# Calculated mean nearest-neighbour distance and energy above the bulk of single layers

The table below summarises the mean nearest-neighbour distance and energy above the bulk of 21 single layers. All values were obtained from r2SCAN+D3(BJ) calculations performed in VASP.

| crystal | mean nearest-neighbour distance (Å) | energy above the bulk (J/m²) |
|---|---|---|
| Bi2S2O | 2.491 | 0.6 |
| Sc2Te2S | 2.712 | 0.3 |
| Pt4Se7S | 2.469 | 0.4 |
| TiSnSe2S2 | 2.511 | 0.3 |
| GaIn3Se2S2 | 2.493 | 0.3 |
| W3Se2S4 | 2.432 | 0.5 |
| TiPtTeSe3 | 2.506 | 0.4 |
| ZrTi2Sn2Se10 | 2.610 | 0.3 |
| GeSeS | 2.465 | 0.3 |
| W2TeSe2S | 2.502 | 0.5 |
| PtO2 | 2.035 | 0.5 |
| BiBrO | 2.610 | 0.3 |
| Sn3Se5S | 2.665 | 0.3 |
| SnSe2 | 2.712 | 0.3 |
| ReMo2Se3S3 | 2.425 | 0.4 |
| CrSiTe3 | 2.521 | 0.3 |
| BiIO | 2.687 | 0.3 |
| ReW2S6 | 2.390 | 0.5 |
| GaTlTeSe | 2.657 | 0.3 |
| Nb2PdSe3S3 | 2.441 | 0.4 |
| BiSb3Te3S3 | 2.790 | 0.3 |

The mean nearest-neighbour distance and the energy above the bulk broadly move in opposite directions: where the former is larger, the latter is usually lower. Bi2S2O and ReMo2Se3S3 run counter to this tendency. The mean nearest-neighbour distance of Bi2S2O (2.491 Å) exceeds that of ReMo2Se3S3 (2.425 Å), whereas the energy above the bulk of Bi2S2O (0.6 J/m²) is higher than that of ReMo2Se3S3 (0.4 J/m²).